Table entries give the distance to the site's neighbours, substitution energy, maximum atomic spin moment and change in volume per atom for 10 tungsten-doped crystals. These values come from PBEsol calculations carried out in VASP.

```
crystal    crystal structure                                                              defect  mean distance to neighbours (Å)  substitution energy (eV)  max. spin moment of an atom (μB)  change in volume (%)
AgReO4                I4_1/a                                           W-doped, cell of 24 atoms                            1.808                      -0.7                             0.147                -2.848
LiIO3                   P6_3                                           W-doped, cell of 30 atoms                            1.807                      -3.8                             0.168                -4.276
Co3Mo               P6_3/mmc                                           W-doped, cell of 24 atoms                            2.518                      -0.1                             0.319                 0.124
Co2Mo               I4_1/amd  W-doped, −1.2% biaxial strain in the (001) plane, cell of 24 atoms                            2.727                      -0.1                             0.457                -0.002
Ba2TaBiO6                R-3                                           W-doped, cell of 40 atoms                            1.972                       3.5                             0.572                -0.252
LuScTa2O8                 P2                                           W-doped, cell of 24 atoms                            1.984                       3.7                             0.658                -0.646
LuYTa2O8                  C2                                           W-doped, cell of 24 atoms                            1.899                       3.6                             0.692                -0.065
VCoSb           half-Heusler                                           W-doped, cell of 24 atoms                            2.425                       1.4                             1.418                 1.053
BaSrCr2O6              Fm-3m                                           W-doped, cell of 40 atoms                            1.921                      -2.3                             1.909                 2.498
Al3GaO6                   R3                                           W-doped, cell of 40 atoms                            2.073                       6.8                             2.169                 2.588
```

The change in volume per atom ranges from -4.276 % for W-doped LiIO3 to 2.588 % for W-doped Al3GaO6. Where the change in volume per atom is larger, the maximum atomic spin moment is mostly larger too. The tendency does not hold for W-doped Co3Mo and W-doped LuScTa2O8: W-doped Co3Mo has the larger change in volume per atom, 0.124 % against -0.646 %, but a smaller maximum atomic spin moment, 0.319 μB against 0.658 μB. The defects carry no charge. Their energies are for exchange of atoms with the pure elements.